## Gap between filled and empty levels, maximum shift of a host atom and defect formation energy computed for a set of oxygen interstitials

Below are the gap between filled and empty levels, maximum shift of a host atom and defect formation energy of 16 oxygen interstitials. They were calculated with the unnamed plane-wave code, using PBEsol.

| crystal | crystal structure | defect | gap between filled and empty levels (eV) | max. shift of a host atom (Å) | defect formation energy (eV) |
|---|---|---|---|---|---|
| MnAlFe2 | Heusler | O interstitial, cell of 33 atoms | 0.000 | 0.330 | 0.27 |
| ZnSnAsP | Cc | O interstitial, cell of 33 atoms | 0.405 | 0.542 | -1.45 |
| TiPtGe | R3m | O interstitial, −0.5% biaxial strain in the (111) plane, cell of 25 atoms | 0.620 | 0.490 | -0.37 |
| HfSiC2 | Cmc2_1 | O interstitial, +1.5% biaxial strain in the (10-10) plane, cell of 33 atoms | 0.926 | 0.392 | -2.09 |
| Zn5Cd2Se2S5 | R3m | O interstitial, cell of 43 atoms | 1.220 | 0.541 | 0.27 |
| GeO2 | P4_2/mnm | O interstitial, cell of 49 atoms | 1.671 | 0.580 | 6.27 |
| ScGa5N6 | R3 | O interstitial, cell of 25 atoms | 1.874 | 0.597 | 0.55 |
| Al3Ga2InN6 | Cm | O interstitial, cell of 37 atoms | 1.974 | 0.665 | 1.10 |
| Hf2GeSnO8 | Immm | O interstitial, cell of 37 atoms | 2.374 | 0.608 | 1.38 |
| La2Ti2O7 | Cmc2_1 | O interstitial, cell of 45 atoms | 2.846 | 0.815 | 1.01 |
| ZrO2 | Pca2_1 | O interstitial, cell of 25 atoms | 3.431 | 0.631 | 6.78 |
| AlN | wurtzite | O interstitial, cell of 49 atoms | 3.908 | 0.542 | 1.24 |
| CaF2 | Pnma | O interstitial, cell of 25 atoms | 3.939 | 0.807 | 3.01 |
| Sr3TaAl3Si2O14 | P321 | O interstitial, cell of 47 atoms | 4.291 | 0.534 | 1.16 |
| Si2N2O | Cmc2_1 | O interstitial, cell of 31 atoms | 4.437 | 0.661 | 1.33 |
| SiO2 | P3_121 | O interstitial, cell of 28 atoms | 4.770 | 0.856 | 2.01 |

At 4.770 eV, the O interstitial in SiO2 showed the largest gap between filled and empty levels of the table. The O interstitial in MnAlFe2 showed the smallest gap between filled and empty levels, at 0.000 eV. A higher defect formation energy generally went together with a larger gap between filled and empty levels. The O interstitial in GeO2 was an exception when compared with the O interstitial in Sr3TaAl3Si2O14. Its defect formation energy was higher, 6.27 eV against 1.16 eV, and yet its gap between filled and empty levels was smaller, 1.671 eV against 4.291 eV. The O interstitial in ZrO2 also departed from the tendency when compared with the O interstitial in Si2N2O. Its defect formation energy was higher (6.78 eV against 1.33 eV), but its gap between filled and empty levels was smaller (3.431 eV against 4.437 eV). The mean gap between filled and empty levels was 3.403 eV for the 7 crystals that contain oxygen, and 1.652 eV for the rest.

Each defect was neutral, and its energy was calculated for atoms exchanged with the pure elements.